The table lists substitution energy and distance to the site's neighbours for 10 chlorine-doped crystals, calculated with PBEsol in the unnamed plane-wave code.

```
crystal	crystal structure	defect	substitution energy (eV)	mean distance to neighbours (Å)
Th3YP8	Pm	Cl-doped, cell of 24 atoms	-2.037	3.0212
GeSb2Se4	–	Cl-doped, sheet, cell of 28 atoms	-0.494	2.7120
Mg2Zn3Te5	R3m	Cl-doped, cell of 40 atoms	0.160	2.6879
CuAsS	Pnma	Cl-doped, cell of 24 atoms	0.408	2.5091
Ta3S5	P1	Cl-doped, cell of 32 atoms	0.439	2.5016
In2Cu2SeS3	C2	Cl-doped, cell of 32 atoms	0.805	2.6879
Si	Cmcm	Cl-doped, cell of 60 atoms	1.710	2.8438
Fe2SeO	Cmmm	Cl-doped, cell of 32 atoms	2.754	2.2484
GeNi2O4	spinel	Cl-doped, cell of 56 atoms	3.004	2.2612
Mg2VO4	spinel	Cl-doped, cell of 28 atoms	3.215	2.2679
```

As the substitution energy rises, the distance to the site's neighbours mostly falls. Compared with Cl-doped CuAsS, Cl-doped Si has the higher substitution energy (1.710 eV against 0.408 eV), yet its distance to the site's neighbours of 2.8438 Å is larger than the 2.5091 Å of Cl-doped CuAsS. Defect energies are for neutral defects, with atoms exchanged with the pure elements.